### On the band gaps of crystals of space group P3m1

This table collects calculated values of band gaps for 11 crystals of space group P3m1. The calculations used HSE06 as implemented in VASP 6.6.1. A separate relaxation with PBE+D3(BJ) supplied the crystal structures. The formula alone fixes the mean atomic mass listed in the table.

```
crystal     band gap (eV)  mean atomic mass (u)
Bi2SbSe3            0.000                 129.4
Pt2Se3S             0.000                 109.9
In2SeS              1.331                  85.2
ZrSn2Se5S           1.101                  84.0
Ga3InSe4            1.439                  80.0
MoSeS               0.796                  69.0
TiPI                1.237                  68.6
GaSbP2              0.000                  63.4
Ga3InS4             2.147                  56.5
TiSeS               0.000                  53.0
Na2Al2Se3S          0.705                  46.1
```

No clear trend links the mean atomic mass to the band gap here. For the 3 crystals that contain indium, the mean band gap is 1.639 eV. It is 0.480 eV for all other crystals.